Maximum zone-centre phonon frequency without LO shift, Young's modulus and elastic constant C11 of crystals of four elements

This table covers 17 crystals of four elements. For each crystal it gives the maximum zone-centre phonon frequency without LO shift, Young's modulus and elastic constant C11. The values come from calculations with MACE-MPA-0, run in MACE 0.3.16.

```
crystal      structure  max. phonon at Γ, no LO shift (cm⁻¹)  Young's modulus (GPa)  C11 (GPa)
K2TaBiO6         Fm-3m                                   753                 208.80        269
LiCdPtSn         F-43m                                   281                  61.05         94
Ti4In2CN         P-3m1                                   529                 205.48        260
Cu2GeSnO4        P-3m1                                   610                  81.83        130
K2TiSb2S6          P-3                                   299                  34.50         67
Ca2GaAuO4       P4/mmm                                   605                  89.90        214
Mg2Zn3CdTe6       P3m1                                   264                  42.07         62
HfRuPb2O6       P4/mmm                                   699                 185.06        263
Zr2NbAl3N6        P3m1                                   666                 277.71        349
LaTi2CuO6       P4/mmm                                   776                 152.30        332
Lu2GaInO6        P-6m2                                   661                 176.03        243
Cs2Cd3SeN2      P6/mmm                                   726                  13.51         61
Ca2TiGeO6           R3                                   668                 152.76        259
Mg4TeSe2S         P3m1                                   353                  42.42         69
Zn4HgSeS4          R3m                                   310                  68.66         96
HfNb2V3N6         P3m1                                   520                 221.16        380
Ga7SbAs3N3         R3m                                   472                  63.09         90
```

Where the Young's modulus is higher, the elastic constant C11 is usually higher too. Compare Ti4In2CN with LaTi2CuO6. The Young's modulus is higher for Ti4In2CN (205.48 GPa against 152.30 GPa). The elastic constant C11 is lower for Ti4In2CN (260 GPa against 332 GPa). This runs against the tendency. The highest Young's modulus belongs to Zr2NbAl3N6. The lowest Young's modulus belongs to Cs2Cd3SeN2.